I've put the elastic constant C12 and Young's modulus of 9 crystals that contain calcium into the table below. The figures come from PET-OMat-S calculations run in UPET.

| crystal | C12 (GPa) | Young's modulus (GPa) |
|---|---|---|
| CaAs2C (R-3m) | 20 | 13.3 |
| Ca10As5Br4Cl (R-3m) | 21 | 45.2 |
| CaSnPbCl6 (P312) | 25 | 28.9 |
| Ca2SnPb3Sb2 (P-4m2) | 31 | 30.2 |
| CaFeCoSb2 (I-4m2) | 35 | 74.8 |
| CaCu4Sb12 (Im-3) | 44 | 40.6 |
| BaCaWMoO8 (I-4) | 46 | 63.3 |
| Ca2MnCuO6 (P4/mmm) | 98 | 166.4 |
| CaHfPt10 (P6/mmm) | 148 | 184.8 |

The table suggests that the elastic constant C12 tends to be higher in crystals whose Young's modulus is higher, at least as a rule. Ca10As5Br4Cl goes against this: its Young's modulus is higher than that of Ca2SnPb3Sb2 (45.2 GPa against 30.2 GPa), yet its elastic constant C12 is lower (21 GPa against 31 GPa). The elastic constant C12 is highest for CaHfPt10, at 148 GPa, and lowest for CaAs2C, at 20 GPa.